**Calculated minimum direct gaps of crystals of space group P-31m**

The table collects the calculated minimum direct gaps of 6 crystals of space group P-31m, obtained with HSE06 as implemented in VASP 6.6.1. Prior to these calculations, the structures were relaxed with PBEsol. It should be kept in mind that the mean atomic mass follows from the formula and is not a calculated result.

| crystal | minimum direct gap (eV) | mean atomic mass (u) |
|---|---|---|
| PbSb2O6 | 3.597 | 60.7 |
| BaSb2O6 | 4.775 | 53.0 |
| SrSb2O6 | 4.905 | 47.5 |
| CaSb2O6 | 4.878 | 42.2 |
| CaAs2O6 | 5.727 | 31.8 |
| CdP2O6 | 6.665 | 30.0 |

The largest minimum direct gap in the table is found for CdP2O6 (6.665 eV), and the smallest minimum direct gap for PbSb2O6 (3.597 eV). An inverse relation between mean atomic mass and minimum direct gap is seen: the crystals with a higher mean atomic mass mostly show a smaller minimum direct gap. Counter to the trend, SrSb2O6 shows a minimum direct gap of 4.905 eV, which is larger than the 4.878 eV found for CaSb2O6, even though SrSb2O6 has the higher mean atomic mass (47.5 u against 42.2 u). In the sequence CaSb2O6 4.878 eV, SrSb2O6 4.905 eV, BaSb2O6 4.775 eV, only one element changes, moving down its group, yet the minimum direct gap neither increases nor decreases throughout.